**Crystals of space group Cmcm compared by Young's modulus and band gap**

The table lists Young's modulus and band gap for 19 crystals of space group Cmcm, calculated with PBEsol in VASP.

```
crystal   Young's modulus (GPa)  band gap (eV)
HfNi                      96.33            0.0
VGaO4                    146.25            3.1
CsAg2I3                   13.90            2.2
TlCl                      18.58            2.1
MgZnHF3                  101.20            4.8
Na2Li                      6.86            0.0
KCuS2                     20.32            0.7
CaGe                      88.96            0.0
TaMo2                    297.39            0.0
NbB                      508.47            0.0
MgMoO4                   100.61            3.9
ScCN2F                   112.02            1.8
ZrPt                     158.85            0.0
Si3C                     146.18            0.0
TiTa2                     83.32            0.0
CaGa                      67.43            0.0
LaPt                      67.61            0.0
VInO4                    106.83            3.1
CsAg2Br3                  13.07            2.1
```

For these crystals, the band gap and the Young's modulus show no evident connection.